## A look at maximum zone-centre phonon frequency without LO shift and minimum direct gap across crystals that contain cadmium

Here are 15 crystals that contain cadmium, and for each one we've got the maximum zone-centre phonon frequency without LO shift and minimum direct gap, computed with PBEsol using Quantum ESPRESSO 7.5.

| crystal | structure | max. phonon at Γ, no LO shift (cm⁻¹) | minimum direct gap (eV) |
|---|---|---|---|
| CdSnF6 | R-3 | 584.1 | 3.912 |
| BeCdSeS | R3m | 581.8 | 1.831 |
| K4CdP2 | R-3m | 347.1 | 0.988 |
| MgZnCdO3 | Imm2 | 547.9 | 0.715 |
| ZnCdSeS | Pmm2 | 269.8 | 0.886 |
| Mg2CdS3 | I-4m2 | 367.6 | 2.342 |
| MgZnCdS3 | P3m1 | 365.5 | 1.669 |
| CdSnPbCl6 | P312 | 249.2 | 1.675 |
| Cd4TeS3 | P-4m2 | 271.5 | 0.457 |
| CaCdS2O8 | Amm2 | 1121.5 | 4.066 |
| CdAl2O4 | spinel | 761.6 | 2.752 |
| Mg3CdS4 | P-43m | 339.1 | 2.605 |
| CdPb2S3 | P-3m1 | 245.2 | 0.659 |
| CdN2 | I4/mmm | 2390.3 | 3.402 |
| Cd3Br4F2 | I4/mmm | 477.0 | 1.698 |

Roughly speaking, crystals with a larger minimum direct gap tend to have a higher maximum zone-centre phonon frequency without LO shift too. It doesn't hold for Mg3CdS4 compared with MgZnCdO3. Its minimum direct gap is larger (2.605 eV against 0.715 eV), yet its maximum zone-centre phonon frequency without LO shift, at 339.1 cm⁻¹, is lower than that of MgZnCdO3, at 547.9 cm⁻¹. Of the crystals listed, 3 contain zinc. Their minimum direct gap averages 1.090 eV, against 2.199 eV for the remaining ones.